# Crystals that contain carbon, mean nearest-neighbour distance, density and density of states near the Fermi level

This table lists the mean nearest-neighbour distance, density and density of states near the Fermi level of 7 crystals that contain carbon, which I calculated with optB88-vdW in SIESTA 5.4.2. Note on the mean atomic mass: it is derived from the formula, not from the calculations.

| crystal | mean nearest-neighbour distance (Å) | density (g/cm³) | DOS within 0.2 eV of the Fermi level (states/eV per atom) | mean atomic mass (u) |
|---|---|---|---|---|
| GePb4C3 (Cm) | 2.143 | 8.999 | 0.3 | 117 |
| Ge2Sn3C (P3m1) | 2.410 | 5.773 | 0.3 | 86 |
| Zr3TaC4 (Cmmm) | 2.301 | 8.297 | 0.2 | 63 |
| TaNb4C5 (C2/m) | 2.230 | 8.961 | 0.4 | 61 |
| LuNi2P2C (I4/mmm) | 2.047 | 7.534 | 0.5 | 61 |
| NbC (R3m) | 2.101 | 6.582 | 0.5 | 52 |
| Zr3NbC4 (Cmmm) | 2.309 | 6.816 | 0.3 | 52 |

On the whole, a higher density of states near the Fermi level goes with a smaller mean nearest-neighbour distance in this table. Ge2Sn3C has a higher density of states near the Fermi level than Zr3TaC4 (0.3 states/eV per atom against 0.2 states/eV per atom), yet its mean nearest-neighbour distance is larger (2.410 Å against 2.301 Å). The mean nearest-neighbour distance is largest for Ge2Sn3C, at 2.410 Å, and smallest for LuNi2P2C, at 2.047 Å.